**Band gaps of crystals that contain tin**

For 8 crystals that contain tin, we collect here the band gaps as obtained from HISS+SOC calculations carried out in the unnamed plane-wave code. Before these calculations, the crystal structures had been relaxed with HSE06. The mean atomic mass is not a result of the calculations but follows directly from the chemical formula. A calculation of this type cannot tell us whether each crystal is possible to make. Some of those listed have only been described on paper.

| crystal | mean atomic mass (u) | band gap (eV) |
|---|---|---|
| Ag2SnTe2Se (Cmc2_1) | 111.4 | 0.73 |
| CdAg2SnTe3S (Cc) | 107.7 | 0.82 |
| Lu4GeSnTe2 (I-4) | 143.3 | 0.87 |
| Lu2SnTe (I-42d) | 149.1 | 0.93 |
| CdAg2SnTe3S (P1) | 107.7 | 1.12 |
| Ag2SnSeS2 (Cmc2_1) | 79.6 | 1.57 |
| CdSnO3 (R3c) | 55.8 | 3.56 |
| CaSnO3 (R-3) | 41.4 | 5.82 |

At one end of the range stands CaSnO3, with a band gap of 5.82 eV, and at the other Ag2SnTe2Se, with 0.73 eV. On the whole, the mean atomic mass is lower where the band gap is larger, although the trend is not strict. Not every pair follows this pattern. Although Lu2SnTe has a larger band gap than Ag2SnTe2Se, 0.93 eV versus 0.73 eV, its mean atomic mass of 149.1 u is higher than that of Ag2SnTe2Se, which is 111.4 u. Averaged over the 5 crystals that contain tellurium, the band gap is 0.89 eV, while the remaining crystals average 3.65 eV.